The following table holds calculated electron affinity, band gap and ionisation energy for 13 films that contain sulfur. We run all calculations with LDA in GPAW. We relax the crystal structures with r2SCAN before these calculations.

| crystal | crystal structure | film | electron affinity (eV) | band gap (eV) | ionisation energy (eV) |
|---|---|---|---|---|---|
| Zn2BeS3(11-20) | P3m1 | 3.7 Å | 3.320 | 3.3 | 6.6 |
| ZnS(110) | zinc blende | 15.4 Å | 4.114 | 2.2 | 6.3 |
| TlBS3(010) | P2_1/c | 11.8 Å | 3.022 | 1.8 | 4.8 |
| AgGaS2(110) | I-42d | 8.2 Å | 4.562 | 1.6 | 6.2 |
| TlS(101) | I4/mcm | 7.7 Å | 4.039 | 1.2 | 5.2 |
| BaAg2SnS4(010) | I222 | 10.7 Å | 4.476 | 1.1 | 5.6 |
| CdHgS2(100) | Pca2_1 | 10.8 Å | 5.036 | 1.0 | 6.1 |
| ZrSnS4(110) | Imma | 10.3 Å | 5.399 | 1.0 | 6.4 |
| HfSnS4(110) | Imma | 5.2 Å | 5.066 | 1.0 | 6.1 |
| GeSnSeS(11-20) | R3m | 6.0 Å | 4.414 | 0.8 | 5.2 |
| Hg2TeS(11-20) | R3m | 8.8 Å | 4.728 | 0.7 | 5.4 |
| CuInS2(110) | I-42d | 7.8 Å | 4.694 | 0.7 | 5.4 |
| InBiS2(010) | P2_1/m | 11.1 Å | 4.931 | 0.3 | 5.2 |

In most cases, a larger electron affinity goes together with a smaller band gap. Compare ZrSnS4(110) with Hg2TeS(11-20): ZrSnS4(110) has the larger electron affinity, 5.399 eV against 4.728 eV, while its band gap of 1.0 eV is larger than the 0.7 eV of Hg2TeS(11-20). The band gap ranges from 0.3 eV for InBiS2(010) to 3.3 eV for Zn2BeS3(11-20).